## Minimum optical phonon frequency and formation energy of crystals of three elements

The table lists 13 crystals of three elements with their minimum optical phonon frequency and formation energy. We calculate all values with PET-OMat-S+D3(BJ) in UPET 0.3.1.

| crystal | min. optical phonon at Γ (cm⁻¹) | formation energy (eV/atom) |
|---|---|---|
| W4TeSe7 (Cm) | 21.15 | -0.4883 |
| In4SeS3 (P3m1) | 19.97 | -0.5705 |
| Sc5GaN6 (P4/mmm) | -42.78 | -1.7850 |
| In8Se5S3 (Pm) | 18.54 | -0.5287 |
| Zr2I3Br3 (Pm) | 46.72 | -1.4788 |
| GaIn2N3 (Immm) | -144.42 | 0.0667 |
| GaIn5P6 (P-4m2) | 47.49 | -0.2109 |
| CsInS3 (P2_1/c) | 27.21 | -0.8348 |
| Cd2PI (R3m) | 38.26 | -0.2646 |
| AlAgCl4 (C2/m) | 45.24 | -1.3692 |
| HfSi5N8 (Pm) | 30.37 | -1.2112 |
| Y2SeS2 (P-3m1) | -41.74 | -1.6565 |
| Hg5Te4Se (I-4) | 22.18 | -0.0981 |

The minimum optical phonon frequency neither rises nor falls in any clear way with the formation energy here. Group the crystals. Those that contain nitrogen (3 of them) average -52.28 cm⁻¹ in minimum optical phonon frequency. The remaining ones average 24.50 cm⁻¹.

Look for negative values in the phonon frequencies. Each one stands for an imaginary frequency, and any imaginary frequency tells us the structure is unstable in this form.